Calculated bulk modulus, elastic constant C11 and formation energy of crystals of two elements

All values in the table are calculated. They cover the bulk modulus, elastic constant C11 and formation energy of 11 crystals of two elements and come from RPBE runs in VASP.

| crystal | bulk modulus (GPa) | C11 (GPa) | formation energy (eV/atom) |
|---|---|---|---|
| GeTe (rock salt) | 45 | 133.59 | −0.051 |
| SiC (zinc blende) | 206 | 375.48 | −0.272 |
| InP (zinc blende) | 54 | 81.49 | −0.235 |
| LiGa2 (fluorite) | 31 | 36.29 | −0.023 |
| SnO2 (rutile) | 156 | 192.62 | −1.502 |
| CrN (rock salt) | 206 | 376.11 | −0.228 |
| AlCo (CsCl type) | 169 | 264.97 | −0.577 |
| ZrN (rock salt) | 239 | 501.49 | −1.577 |
| AlP (zinc blende) | 79 | 122.58 | −0.625 |
| ScN (rock salt) | 186 | 354.81 | −1.736 |
| GaP (zinc blende) | 71 | 118.30 | −0.414 |

The bulk modulus ranges from 31 GPa for LiGa2 to 239 GPa for ZrN. On the whole, the elastic constant C11 is higher where the bulk modulus is higher. The tendency does not hold for GaP against GeTe: the bulk modulus is higher for GaP (71 GPa against 45 GPa), whereas its elastic constant C11 is lower (118.30 GPa against 133.59 GPa).